### Computed density of states near the Fermi level and distance to the site's neighbours of point defects in crystals that contain nickel

Each row is one of 16 point defects in crystals that contain nickel. The columns hold the density of states near the Fermi level and distance to the site's neighbours. We calculated them in CP2K 2026.2 with LDA.

| crystal | crystal structure | defect | DOS within 0.4 eV of the Fermi level (states/eV per atom) | mean distance to neighbours (Å) |
|---|---|---|---|---|
| CoNiSi4 | R-3m | 6.25% As | 0.202 | 2.5402 |
| CoNi3Si8 | Pmmm | Cu-doped, cell of 24 atoms | 0.242 | 2.3599 |
| Co3NiSi8 | Pm-3m | 12.5% As | 0.248 | 2.3393 |
| Ni2SiGe | P2_1/m | 25% Co | 0.300 | 2.4744 |
| Co2NiSi6 | P-3m1 | 16.7% In | 0.318 | 2.5583 |
| NiSi2 | R-3m | 12.5% Sb, −2% biaxial strain in the (111) plane | 0.338 | 2.6344 |
| Al5Ni2 | I4/mmm | 20% Zn | 0.363 | 2.4937 |
| AlNi | CsCl type | Sb-doped, cell of 32 atoms | 0.396 | 2.5262 |
| NiCuSb2 | P-3m1 | 25% Al | 0.404 | 2.6908 |
| Ti3NiSi4 | Pm | 12.5% Ge | 0.501 | 2.5942 |
| NiSnSb2 | R3m | Fe-doped, cell of 28 atoms | 0.568 | 2.4354 |
| NiS | R3m | 16.7% Cl | 0.599 | 2.5325 |
| Ti4Ni4Si3Ge | Pm | 25% Sc | 0.620 | 2.7255 |
| Ni2B | I4/mcm | 25% Ga | 0.684 | 2.2627 |
| LaMgNi4 | F-43m | Cd-doped, cell of 24 atoms | 0.840 | 2.9269 |
| LaNi5 | P6/mmm | 10% Zn | 1.019 | 2.4111 |

The largest distance to the site's neighbours belongs to Cd-doped LaMgNi4 (2.9269 Å). The smallest distance to the site's neighbours belongs to Ni2B with 25% Ga (2.2627 Å). The distance to the site's neighbours and the density of states near the Fermi level do not follow each other in any clear way in this set.